# Table of mean nearest-neighbour distance, band gap and lattice parameter c for crystals of space group I4/mcm that contain aluminium

The table lists mean nearest-neighbour distance, band gap and lattice parameter c for 8 crystals of space group I4/mcm that contain aluminium, calculated with PBE in VASP 6.6.1.

```
crystal  mean nearest-neighbour distance (Å)  band gap (eV)   c (Å)
Zr2Al                                 2.8528            0.0  5.4019
Hf2Al                                 2.8141            0.0  5.2365
AlAuTe2                               2.7954            0.0  6.4546
Al2Cu                                 2.5381            0.0  4.8860
LaAlO3                                2.0421            3.6  7.6716
AlInO3                                1.9567            0.8  7.2219
LuAlO3                                1.9548            4.0  7.3708
ScAlO3                                1.9249            2.8  7.1995
```

Lattice parameter c and band gap tend to rise together. LaAlO3 is an exception: its lattice parameter c is larger than that of LuAlO3 (7.6716 Å against 7.3708 Å), yet its band gap is smaller (3.6 eV against 4.0 eV). Mean band gap: 2.8 eV for the 4 crystals that contain oxygen, 0.0 eV for the rest.